# Mean nearest-neighbour distance and surface energy of films with (11-20) faces

This section reports the mean nearest-neighbour distance and surface energy of 17 films with (11-20) faces. The values were computed at the PET-OMAD-S+D3(BJ) level using UPET 0.3.1.

| crystal | crystal structure | film | mean nearest-neighbour distance (Å) | surface energy (J/m²) |
|---|---|---|---|---|
| Al2AsP(11-20) | R3m | 4.0 Å | 2.33 | 1.00 |
| ZnCdTeSe(11-20) | P3m1 | 6.4 Å | 2.50 | 0.43 |
| GaAlSb2(11-20) | R3m | 8.7 Å | 2.63 | 0.81 |
| Al3AsPN(11-20) | P3m1 | 5.5 Å | 2.11 | 0.94 |
| Mg5SeS4(11-20) | R3m | 6.0 Å | 2.39 | 0.82 |
| AlP(11-20) | wurtzite | 11.7 Å | 2.33 | 1.22 |
| Zn4CdS5(11-20) | R3m | 3.8 Å | 2.26 | 0.62 |
| Ga4InSb5(11-20) | R3m | 6.6 Å | 2.64 | 0.74 |
| K4ZnAs2(11-20) | R-3m | 14.2 Å | 2.81 | 0.46 |
| Al2Ga3P5(11-20) | R3m | 7.7 Å | 2.32 | 1.22 |
| Ga2BSbAs2(11-20) | P3m1 | 7.8 Å | 2.26 | 1.01 |
| Sc2AlInN4(11-20) | P3m1 | 8.7 Å | 1.98 | 1.89 |
| TiSiC2(11-20) | P3m1 | 8.0 Å | 1.89 | 2.55 |
| MgGeSe3(11-20) | R3c | 9.9 Å | 2.43 | 0.39 |
| Al3As2P(11-20) | P3m1 | 7.9 Å | 2.38 | 1.11 |
| Cd2PI(11-20) | P3m1 | 6.5 Å | 2.55 | 0.49 |
| Al5As2P3(11-20) | R3m | 3.9 Å | 2.33 | 1.01 |

The mean nearest-neighbour distance ranges from 1.89 Å for TiSiC2(11-20) to 2.81 Å for K4ZnAs2(11-20). In general, the mean nearest-neighbour distance falls as the surface energy rises, though not in every case. Al3As2P(11-20) and Zn4CdS5(11-20) run against this tendency. Al3As2P(11-20) has the higher surface energy (1.11 J/m² against 0.62 J/m²), yet its mean nearest-neighbour distance is larger (2.38 Å against 2.26 Å).